Table of band gaps for crystals that contain oxygen

For 8 crystals that contain oxygen, the band gaps were calculated with r2SCAN using the unnamed code. The results are given in the table. Mean atomic masses were computed from the formula of each crystal and are not results of the calculations. It cannot be concluded from these calculations that all of the crystals can be made. Some have not been realized outside computation.

| crystal | structure | mean atomic mass (u) | band gap (eV) |
|---|---|---|---|
| CaRh2O6 | P-31m | 38 | 0.0 |
| NaCa2OsO6 | Fm-3m | 39 | 0.0 |
| CoAs2O6 | P-31m | 34 | 1.7 |
| La2AlBiO6 | P4/mmm | 61 | 0.0 |
| NaO | P4_2/mmc | 19 | 0.0 |
| Mg2ZnO3 | P-6m2 | 27 | 2.5 |
| YScTa2O8 | C2 | 52 | 4.4 |
| Na2Si2O5 | P4/mmm | 20 | 2.0 |

The data give no indication of a systematic dependence of the mean atomic mass on the band gap.